### Point defects in crystals that contain copper: calculated distance to the site's neighbours and change in volume per atom

The following table reports calculated values of the distance to the site's neighbours and change in volume per atom for 11 point defects in crystals that contain copper, obtained at the r2SCAN level in the unnamed code.

```
crystal,crystal structure,defect,mean distance to neighbours (Å),change in volume (%)
SrCa2Cu3O6,Cmmm,"F-doped, cell of 24 atoms",2.08,1.1
SrCu2O3,Cmmm,"F-doped, cell of 36 atoms",2.09,0.6
Cu2Se,Cmcm,6.25% As,2.33,-0.1
Cu2SiS3,Cmc2_1,"Zn-doped, cell of 36 atoms",2.34,1.1
CuAgHgSnS4,I-4,"Zn-doped, cell of 64 atoms",2.35,0.7
ZnCuAgSnTe4,I-4,"Ga-doped, cell of 40 atoms",2.68,0.6
SrCu2Sb2,Cmme,"Cd-doped, cell of 30 atoms",2.73,0.1
CuAu,P4/mmm,"Mn-doped, cell of 32 atoms",2.78,0.8
AlCu,C2/m,"Hg-doped, cell of 30 atoms",2.79,1.5
BaScCuSe3,Cmcm,"Cl-doped, cell of 36 atoms",2.83,0.2
Al6CuRh,P4/mmm,"Sn-doped, cell of 32 atoms",2.87,1.4
```

Across the table, the change in volume per atom and the distance to the site's neighbours appear largely unrelated. Of the crystals in the table, Hg-doped AlCu has the largest change in volume per atom, at 1.5 %, while Cu2Se with 6.25% As has the smallest, at -0.1 %.